### Elastic constant C44, density of states near the Fermi level, mean nearest-neighbour distance and minimum optical phonon frequency of crystals that contain copper

The table below lists the elastic constant C44, density of states near the Fermi level, mean nearest-neighbour distance and minimum optical phonon frequency of 12 crystals that contain copper, all calculated with PBE in VASP.

```
crystal,structure,C44 (GPa),DOS within 0.2 eV of the Fermi level (states/eV per atom),mean nearest-neighbour distance (Å),min. optical phonon at Γ (cm⁻¹)
CuRu3,P4/mmm,163.8,1.3,2.6568,135.5
V6NiCu,Pm-3,69.9,1.5,2.3943,146.8
Zr4CuHg,P4/mmm,59.4,0.9,3.0014,60.0
TiTaCu2,Heusler,58.1,1.2,2.6832,124.4
AlNiCu2,P3m1,54.8,0.5,2.5047,92.0
Al3NiCu2,P-3m1,47.6,0.2,2.5316,106.6
Al2CuAg,R3m,42.7,0.3,2.6606,75.1
FeCu3,Cu3Au type,41.4,1.5,2.5802,156.3
MgCuSn,half-Heusler,36.3,0.4,2.7054,154.5
CuSnPF,P4/mmm,20.8,0.2,2.2637,-42.5
CoCu2,fluorite,8.8,1.5,2.3963,165.3
InCu3O2,R-3m,4.7,0.1,1.9742,53.7
```

As a rule, though with exceptions, the density of states near the Fermi level is higher where the minimum optical phonon frequency is higher. Al3NiCu2 and Zr4CuHg go against this. Al3NiCu2 has the higher minimum optical phonon frequency of the two (106.6 cm⁻¹ against 60.0 cm⁻¹), yet its density of states near the Fermi level is lower: 0.2 states/eV per atom against 0.9 states/eV per atom.

CoCu2 has the highest minimum optical phonon frequency in the table at 165.3 cm⁻¹, and CuSnPF the lowest at -42.5 cm⁻¹. Look at FeCu3 and MgCuSn: minimum optical phonon frequency of 156.3 cm⁻¹ and 154.5 cm⁻¹, nearly equal, density of states near the Fermi level of 1.5 states/eV per atom and 0.4 states/eV per atom, clearly not.

Reading the table: any negative frequency is really an imaginary frequency, and it tells us the structure isn't stable in this arrangement.